The table below collects the gap between filled and empty levels and maximum atomic spin moment of 8 point defects in crystals that contain sulfur, all of which were calculated with rSCAN in VASP 6.6.1. The crystal structures used in these calculations had previously been relaxed with r2SCAN.

```json
[
  {"crystal": "CdS", "crystal structure": "P6_3mc", "defect": "Cd vacancy (site 1 of 2), cell of 31 atoms", "gap between filled and empty levels (eV)": 0.00, "max. spin moment of an atom (μB)": 0.3},
  {"crystal": "HfTiS4", "crystal structure": "Pc", "defect": "S vacancy (site 1 of 4), cell of 23 atoms", "gap between filled and empty levels (eV)": 0.00, "max. spin moment of an atom (μB)": 0.6},
  {"crystal": "Sc2SO2", "crystal structure": "P6_3/mmc", "defect": "Sc vacancy, cell of 29 atoms", "gap between filled and empty levels (eV)": 0.00, "max. spin moment of an atom (μB)": 0.1},
  {"crystal": "ZnS", "crystal structure": "P6_3mc", "defect": "Re-doped, cell of 36 atoms", "gap between filled and empty levels (eV)": 0.00, "max. spin moment of an atom (μB)": 0.6},
  {"crystal": "PbS", "crystal structure": "rock salt", "defect": "S-on-Pb antisite, cell of 32 atoms", "gap between filled and empty levels (eV)": 0.07, "max. spin moment of an atom (μB)": 0.6},
  {"crystal": "MgZnCd2S4", "crystal structure": "P3m1", "defect": "Zn vacancy, cell of 31 atoms", "gap between filled and empty levels (eV)": 0.17, "max. spin moment of an atom (μB)": 0.4},
  {"crystal": "TiSn3S8", "crystal structure": "R-3m", "defect": "P-doped, cell of 24 atoms", "gap between filled and empty levels (eV)": 0.56, "max. spin moment of an atom (μB)": 0.3},
  {"crystal": "BaC2S2N2", "crystal structure": "C2/c", "defect": "N vacancy, cell of 27 atoms", "gap between filled and empty levels (eV)": 0.59, "max. spin moment of an atom (μB)": 0.3}
]
```

For the crystals considered here, knowing the gap between filled and empty levels says little about the maximum atomic spin moment, as no consistent relation between them can be seen.